This table contains band gaps of 15 crystals that contain cadmium. The values come from r2SCAN calculations run in VASP. Prior to these calculations, all structures had been relaxed with PBEsol. The column for mean atomic mass is computed from the formula alone.

| crystal | structure | mean atomic mass (u) | band gap (eV) |
|---|---|---|---|
| V2Cd2O7 | C2/m | 40 | 2.7 |
| Zn4CdSe5 | I-4m2 | 77 | 1.7 |
| MgZnCd3Te5 | Cm | 106 | 1.6 |
| Zn4CdSe5 | R3m | 77 | 1.4 |
| ZnCdSe2 | R3m | 84 | 1.2 |
| Cd3HgS4 | Cm | 83 | 1.1 |
| CdSnP2 | I-42d | 73 | 0.8 |
| MgCd2Se3 | Immm | 81 | 0.4 |
| ZnCdO2 | P3m1 | 52 | 0.4 |
| Cd3SeS2 | P2/m | 80 | 0.2 |
| CdFePb2O4 | Pmmm | 81 | 0.0 |
| CdGe3S4 | R3m | 57 | 0.0 |
| Cd4Ge4As3P5 | Cm | 70 | 0.0 |
| AlCd2Pd | Pm | 90 | 0.0 |
| CdBi2 | I4_122 | 177 | 0.0 |

Of the crystals listed, 5 contain zinc. Their mean band gap is 1.3 eV, against 0.5 eV for the others. Sorting the entries by mean atomic mass does not produce any clear trend in band gap.